## Calculated band gap and maximum atomic spin moment of crystals of space group R3 that contain oxygen

For 6 crystals of space group R3 that contain oxygen, the band gap and maximum atomic spin moment were calculated with revPBE using GPAW, and the results are collected in the following table. Before these calculations, all structures were relaxed with PBEsol. Derived from the formula alone, the mean atomic mass is not a calculated result.

| crystal | band gap (eV) | mean atomic mass (u) | max. spin moment of an atom (μB) |
|---|---|---|---|
| GaFeSb2O6 | 0.8 | 46.51 | 3.91 |
| GaFeAs2O6 | 0.6 | 37.14 | 3.95 |
| TiFe2PbO6 | 0.8 | 46.28 | 3.68 |
| GaFeBi2O6 | 0.8 | 63.95 | 3.92 |
| MnFeSb2O6 | 0.0 | 45.03 | 3.59 |
| AlFe3O6 | 0.4 | 29.05 | 3.67 |

In most cases, a crystal with a higher mean atomic mass also has a larger band gap. An exception to the tendency is found in MnFeSb2O6 and GaFeAs2O6, where the mean atomic mass is higher for MnFeSb2O6 (45.03 u versus 37.14 u) while the band gap of MnFeSb2O6 is smaller (0.0 eV versus 0.6 eV). A mean band gap of 0.7 eV is found for the 3 crystals that contain gallium, compared with 0.4 eV for the others.